**Computed ionisation energy, electron affinity and minimum direct gap of films with (11-20) faces**

For 7 films with (11-20) faces, PBE+D3 calculations in VASP yield the ionisation energy, electron affinity and minimum direct gap shown in the table. The crystal structures come from an earlier relaxation with LDA.

| crystal | crystal structure | film | ionisation energy (eV) | electron affinity (eV) | minimum direct gap (eV) |
|---|---|---|---|---|---|
| CsICl2(11-20) | R-3m | 6.0 Å | 5.98 | 3.645 | 2.558 |
| MgHgSe2(11-20) | P3m1 | 6.4 Å | 5.69 | 3.941 | 1.753 |
| CdHgSeS(11-20) | R3m | 6.3 Å | 5.48 | 4.300 | 1.176 |
| Li3Sb(11-20) | P6_3/mmc | 6.8 Å | 4.19 | 3.323 | 0.889 |
| Hg2TeS(11-20) | R3m | 6.5 Å | 5.09 | 4.273 | 0.816 |
| ZnCdO2(11-20) | R3m | 10.0 Å | 5.56 | 4.853 | 0.706 |
| Ge3C(11-20) | P3m1 | 8.9 Å | 4.58 | 4.322 | 0.253 |

In general, where the electron affinity is larger, the minimum direct gap is smaller. Compare MgHgSe2(11-20) and Li3Sb(11-20). The electron affinity of MgHgSe2(11-20) is larger, 3.941 eV against 3.323 eV, yet its minimum direct gap of 1.753 eV is larger than the 0.889 eV of Li3Sb(11-20).